# Calculated volume per atom and maximum zone-centre phonon frequency without LO shift for crystals of space group P6/mmm

Using r2SCAN in the unnamed code, the volume per atom and maximum zone-centre phonon frequency without LO shift were calculated for 14 crystals of space group P6/mmm, and the results are tabulated below.

```
crystal  volume per atom (Å³)  max. phonon at Γ, no LO shift (cm⁻¹)
LiMgC12                 8.577                               1464.98
NbB2                    9.232                                797.36
ScB2                   10.050                                762.18
LiPt5                  17.509                                247.22
SrCu5                  15.671                                246.63
InNi                   17.019                                244.87
Ti                     17.014                                234.90
Nb                     18.380                                197.78
BaGa2                  28.849                                191.89
NaAu2                  19.023                                176.10
SrAu5                  21.293                                173.87
Zr                     23.139                                156.89
ThAu2                  22.826                                144.67
Cd2Bi                  26.375                                130.18
```

The largest volume per atom belongs to BaGa2 and the smallest volume per atom to LiMgC12. On the whole, the maximum zone-centre phonon frequency without LO shift falls as the volume per atom rises. BaGa2 and ThAu2 run against this: BaGa2 has the larger volume per atom (28.849 Å³ against 22.826 Å³), yet its maximum zone-centre phonon frequency without LO shift is higher, 191.89 cm⁻¹ against 144.67 cm⁻¹.